## Sheets that contain vanadium, calculated density of states near the Fermi level and net spin moment per atom

Values of density of states near the Fermi level and net spin moment per atom are given for 15 sheets that contain vanadium. All were obtained from LDA calculations performed with VASP 6.6.1. Structural relaxation preceded these calculations and was performed with PBE+D3(BJ).

```
crystal            form  DOS within 0.2 eV of the Fermi level (states/eV per atom)  net moment per atom (μB)
ZrVAs2Cl2      2 layers                                                        0.7                      0.12
TiVS4      single layer                                                        0.6                      0.00
VSnS4          3 layers                                                        0.5                      0.10
VCl3       single layer                                                        1.0                      0.50
VSnSeS3        2 layers                                                        0.5                      0.09
HfVSe4     single layer                                                        0.6                      0.16
VAlTe2Se2  single layer                                                        0.5                      0.10
VSe2           3 layers                                                        0.8                      0.00
VSeS       single layer                                                        0.8                      0.22
VTe2           3 layers                                                        0.9                      0.00
VS2            4 layers                                                        0.9                      0.12
HfVS4          2 layers                                                        0.6                      0.13
V4Te6SeS   single layer                                                        0.9                      0.08
VPBr       single layer                                                        0.8                      0.33
ZrHfVSe6       2 layers                                                        0.6                      0.20
```

No clear relation between the net spin moment per atom and the density of states near the Fermi level is apparent in the table.